Here are 10 crystals of four elements with their volume per atom, minimum optical phonon frequency and maximum zone-centre phonon frequency without LO shift. The values come from PET-OMat-S calculations run in UPET 0.3.1.

```
crystal,structure,volume per atom (Å³),min. optical phonon at Γ (cm⁻¹),"max. phonon at Γ, no LO shift (cm⁻¹)"
HfTi2MoC4,P2/m,10.75,129.74,727.0
NiCuIrRu,Pmm2,12.91,116.17,241.3
Co2NiRuSi8,Cmmm,13.62,58.83,348.0
TaMoSi3Ge,Amm2,14.57,136.68,364.3
TiTaAlRu,Pmmm,15.60,122.09,359.0
InNiAgPd,P3m1,16.71,65.55,226.7
LaNi2SnPb,I4mm,21.85,-55.98,224.4
Al2In3Sb3N2,Imm2,24.19,10.78,710.7
Ge2Sn2TeS3,Pmmm,24.50,-162.57,216.9
Ga3In2Sb3As2,Cm,29.79,37.83,226.3
```

There is a rough trend. A higher minimum optical phonon frequency usually comes with a higher maximum zone-centre phonon frequency without LO shift. Compare NiCuIrRu and Al2In3Sb3N2: NiCuIrRu has a minimum optical phonon frequency of 116.17 cm⁻¹ and Al2In3Sb3N2 one of 10.78 cm⁻¹, so NiCuIrRu has the higher minimum optical phonon frequency. Its maximum zone-centre phonon frequency without LO shift is lower, though: 241.3 cm⁻¹ for NiCuIrRu, 710.7 cm⁻¹ for Al2In3Sb3N2.

In the phonon table, a negative frequency is how an imaginary one is written. Where one shows up, the structure is unstable in this form.